The values in the following table, the minimum direct gap and ionisation energy of 10 films that contain tin, were obtained from optB86b-vdW calculations in VASP 6.6.1. All structures had been relaxed with r2SCAN before the properties were calculated with a different method.

```json
[
  {"crystal": "GeSn2Te2Se(11-20)", "crystal structure": "P3m1", "film": "8.5 Å", "minimum direct gap (eV)": 0.9, "ionisation energy (eV)": 4.9},
  {"crystal": "Ge3Sn(11-20)", "crystal structure": "R3m", "film": "8.3 Å, H-capped", "minimum direct gap (eV)": 0.9, "ionisation energy (eV)": 4.5},
  {"crystal": "Si2GeSnC2(010)", "crystal structure": "Cm", "film": "6.9 Å", "minimum direct gap (eV)": 0.5, "ionisation energy (eV)": 4.9},
  {"crystal": "Si3GeSn2(100)", "crystal structure": "Imm2", "film": "8.2 Å, H-capped", "minimum direct gap (eV)": 0.6, "ionisation energy (eV)": 4.5},
  {"crystal": "SnPb2Se3(100)", "crystal structure": "I4/mmm", "film": "4.3 Å", "minimum direct gap (eV)": 1.4, "ionisation energy (eV)": 4.9},
  {"crystal": "SiGeSn(11-20)", "crystal structure": "P3m1", "film": "4.2 Å, H-capped", "minimum direct gap (eV)": 2.0, "ionisation energy (eV)": 5.0},
  {"crystal": "Sn2Pb3S5(010)", "crystal structure": "C2/m", "film": "11.7 Å", "minimum direct gap (eV)": 1.3, "ionisation energy (eV)": 4.5},
  {"crystal": "Sn3TeSeS(11-20)", "crystal structure": "P3m1", "film": "8.5 Å", "minimum direct gap (eV)": 1.1, "ionisation energy (eV)": 4.7},
  {"crystal": "Mg2SnS3(10-10)", "crystal structure": "P-3m1", "film": "6.6 Å", "minimum direct gap (eV)": 2.3, "ionisation energy (eV)": 5.9},
  {"crystal": "IrSnSe(100)", "crystal structure": "P2_1/c", "film": "11.8 Å", "minimum direct gap (eV)": 0.4, "ionisation energy (eV)": 4.4}
]
```

The ionisation energy and the minimum direct gap largely go together: a higher ionisation energy usually comes with a larger minimum direct gap. Si2GeSnC2(010) and Sn2Pb3S5(010) provide a counterexample. The ionisation energy of Si2GeSnC2(010) is higher (4.9 eV against 4.5 eV), but the minimum direct gap of Si2GeSnC2(010) is smaller (0.5 eV against 1.3 eV). Among these crystals, IrSnSe(100) has the lowest ionisation energy, 4.4 eV, and Mg2SnS3(10-10) the highest, 5.9 eV.